**Elastic constant C12, elastic constant C11 and formation energy across crystals that contain aluminium**

The table below lists elastic constant C12, elastic constant C11 and formation energy for 7 crystals that contain aluminium. All values were calculated with PBEsol in VASP.

| crystal | structure | C12 (GPa) | C11 (GPa) | formation energy (eV/atom) |
|---|---|---|---|---|
| AlSb | wurtzite | 37.4 | 95 | -0.1053 |
| AlGa3P3N | R3m | 60.6 | 177 | -0.3880 |
| V2AlC | R-3m | 84.7 | 342 | -0.4879 |
| Al2GaAsN2 | I-4m2 | 90.3 | 195 | -0.5638 |
| Al2GaN3 | P3m1 | 120.0 | 389 | -1.2013 |
| AlCuAgPd | F-43m | 151.7 | 160 | -0.3449 |
| TaAlRu2 | Heusler | 162.7 | 461 | -0.7143 |

Crystals with a higher formation energy mostly have a lower elastic constant C11. It is a tendency, not a strict rule. V2AlC and Al2GaAsN2 go against this. V2AlC has the higher formation energy, -0.4879 eV/atom against -0.5638 eV/atom. Yet its elastic constant C11 is higher, 342 GPa against 195 GPa. Averaged over the 3 crystals that contain gallium, the formation energy is -0.7177 eV/atom. For the rest it is -0.4131 eV/atom. AlSb comes out with the highest formation energy, -0.1053 eV/atom. At the other end is Al2GaN3, with -1.2013 eV/atom.